**Formation energy and volume per atom across crystals that contain zirconium**

We run rev-vdW-DF2 calculations in VASP on 13 crystals that contain zirconium and collect their formation energy and volume per atom in the table below. The formula alone fixes the mean atomic mass, so that column needs no calculation.

| crystal | structure | formation energy (eV/atom) | volume per atom (Å³) | mean atomic mass (u) |
|---|---|---|---|---|
| ZrSeS | P2/m | -1.54 | 23.9 | 67.4 |
| ZrHfVS6 | P3m1 | -1.43 | 20.5 | 57.0 |
| ZrHfTeSeS2 | Cm | -1.40 | 25.0 | 90.1 |
| ZrMoN2 | P-6 | -1.21 | 11.7 | 53.8 |
| Zr2HfTaSe8 | P2/m | -1.20 | 24.1 | 97.8 |
| ZrWN2 | P-6 | -1.17 | 11.7 | 75.8 |
| Zr2PtSe4S2 | P3m1 | -1.10 | 22.8 | 84.2 |
| ZrMo2SnS8 | P2 | -0.84 | 20.2 | 54.9 |
| ZrReSe2S2 | P-6m2 | -0.72 | 21.3 | 83.2 |
| ZrSn3Se4S4 | P-3m1 | -0.71 | 24.5 | 74.3 |
| ZrSnTe4 | P2/m | -0.46 | 31.8 | 120.1 |
| Zr2Si3GeC4 | R3m | -0.06 | 13.8 | 38.7 |
| ZrSi7Ge4C4 | P3m1 | 0.12 | 15.2 | 39.1 |

Averaging the volume per atom over the 3 crystals that contain tin gives 25.5 Å³. Over the remaining crystals it gives 19.0 Å³. If we compare any two crystals, the one with the higher mean atomic mass most often has the larger volume per atom as well. One exception shows up with ZrWN2 and ZrMo2SnS8: ZrWN2 has the higher mean atomic mass (75.8 u against 54.9 u), and still its volume per atom is smaller, 11.7 Å³ against 20.2 Å³.